# Calculated outward shift of the neighbours and maximum shift of a host atom of point defects in crystals that contain selenium

For 9 point defects in crystals that contain selenium, the table gives the outward shift of the neighbours and maximum shift of a host atom. These are calculated values, obtained with PET-OMat-S+D3(BJ) in UPET 0.3.1.

| crystal | crystal structure | defect | mean outward shift of neighbours (Å) | max. shift of a host atom (Å) |
|---|---|---|---|---|
| Cd3Te2Se | P3m1 | Se vacancy, cell of 23 atoms | -0.1 | 0.85 |
| Cd5Se2S3 | R3m | Cd-on-Se antisite (site 1 of 2), cell of 30 atoms | 0.2 | 0.36 |
| BiSb3Te4Se2 | – | Sb-on-Se antisite (site 2 of 2), sheet, cell of 20 atoms | 0.0 | 0.12 |
| BiSb3Se6 | R3m | Bi-on-Sb antisite (site 3 of 3), cell of 30 atoms | 0.1 | 0.09 |
| WSeS | P-6m2 | Se vacancy (site 2 of 2), cell of 35 atoms | -0.1 | 0.07 |
| WSe2 | P6_3/mmc | Se vacancy, +0.8% biaxial strain in the (0001) plane, cell of 23 atoms | -0.1 | 0.06 |
| WMoTeSe3 | P3m1 | Se-on-Te antisite, cell of 24 atoms | 0.0 | 0.03 |
| W5Se4S6 | Cm | Se-on-S antisite (site 4 of 6), cell of 30 atoms | 0.0 | 0.03 |
| Mo2SeS3 | P3m1 | S-on-Se antisite, cell of 24 atoms | 0.0 | 0.02 |

- Of all the crystals listed, the Se vacancy in Cd3Te2Se has the largest maximum shift of a host atom (0.85 Å) and the S-on-Se antisite in Mo2SeS3 the smallest (0.02 Å).
- Knowing the outward shift of the neighbours of a crystal here tells you little about its maximum shift of a host atom.
- Taking only the 4 crystals that contain tungsten, the mean maximum shift of a host atom is 0.05 Å. The remaining crystals average 0.29 Å.